## Crystals that contain carbon: maximum zone-centre phonon frequency without LO shift, elastic constant C12, minimum optical phonon frequency and mean nearest-neighbour distance

The table below lists the maximum zone-centre phonon frequency without LO shift, elastic constant C12, minimum optical phonon frequency and mean nearest-neighbour distance of 17 crystals that contain carbon, all calculated with PET-MAD-S 1.6 in UPET 0.3.1.

```
crystal              max. phonon at Γ, no LO shift (cm⁻¹)  C12 (GPa)  min. optical phonon at Γ (cm⁻¹)  mean nearest-neighbour distance (Å)
VWCN (R3m)                                         710.65      208.7                              204                               2.0754
TaVC (P3m1)                                        656.81       96.0                              168                               2.0870
TaMoSiC (R3m)                                      644.87      137.0                              156                               2.2700
Hf2TiC2N (I4mm)                                    693.24      150.0                              116                               2.2165
NbSi3C4 (R3m)                                      853.76       85.1                              115                               1.9139
TiVWC (R3m)                                        680.10      136.1                              102                               2.2794
Ta3V7C6 (P-62m)                                    626.77      170.0                               96                               2.2064
Nb4VC2N3 (P-6m2)                                   710.44      115.9                               95                               2.1987
Ti4AlInC2 (P-6m2)                                  620.90       66.3                               87                               2.3214
Ta2CS (P6_3/mmc)                                   666.28       90.7                               66                               2.3039
CsTi2PC (P4mm)                                     524.99       55.8                               63                               2.4100
Nb4As3C (P3m1)                                     589.53       84.1                               49                               2.5053
GePb3C4 (R3m)                                      835.00      113.5                               26                               2.1087
GePb5C4 (R3m)                                      488.53       42.3                               24                               2.3487
Ge2Pb9C (P3m1)                                     445.39       26.7                               13                               2.7064
Hf2NbMo2C5 (I4/mmm)                                648.44      236.3                              -62                               2.2098
Pb4CI4 (I4/mmm)                                    312.15       22.9                             -204                               2.9887
```

There is a tendency in the table: a larger mean nearest-neighbour distance mostly comes with a lower elastic constant C12. Compare Hf2TiC2N with NbSi3C4. Although Hf2TiC2N has a larger mean nearest-neighbour distance (2.2165 Å versus 1.9139 Å), its elastic constant C12 is higher (150.0 GPa versus 85.1 GPa). The mean nearest-neighbour distance of VWCN (2.0754 Å) is very close to that of TaVC (2.0870 Å), while the elastic constant C12 is clearly different: 208.7 GPa for VWCN and 96.0 GPa for TaVC. Negative values in the phonon frequency column are imaginary frequencies. Their presence shows that the structure, in the form given here, is not stable.